Table of maximum gap near the Fermi level and maximum atomic spin moment across point defects in crystals that contain germanium

For 9 point defects in crystals that contain germanium we calculated the maximum gap near the Fermi level and maximum atomic spin moment with PBE, using Quantum ESPRESSO. The results are collected in the table below.

```
crystal    crystal structure                                                             defect  max. gap near the Fermi level (eV)  max. spin moment of an atom (μB)
Si3GeO8                   C2                                                            6.25% N                                 3.1                             0.554
Ge3N4                 P6_3/m                                          C-doped, cell of 28 atoms                                 0.9                             0.443
Si2GeN4               P2_1/m                                          C-doped, cell of 28 atoms                                 2.4                             0.401
Si5GeN8                  I-4                                          C-doped, cell of 28 atoms                                 2.0                             0.384
GeO2                P4_12_12                                         Bi-doped, cell of 24 atoms                                 1.9                             0.244
GeC              zinc blende                                   C interstitial, cell of 55 atoms                                 0.7                             0.234
Mg4SiGeO8               Ima2                                         Na-doped, cell of 28 atoms                                 3.6                             0.189
HfGeO4                I4_1/a                                         In-doped, cell of 24 atoms                                 3.8                             0.103
Ge2Se3S                   C2  Br-doped, +2% biaxial strain in the (100) plane, cell of 36 atoms                                 0.9                             0.082
```

The maximum atomic spin moment spans a range from 0.082 μB for Br-doped Ge2Se3S up to 0.554 μB for Si3GeO8 with 6.25% N. The maximum gap near the Fermi level and the maximum atomic spin moment of these crystals do not follow each other in any clear way. Averaged over the 3 crystals that contain nitrogen, the maximum atomic spin moment is 0.409 μB, compared with 0.234 μB for the remaining crystals.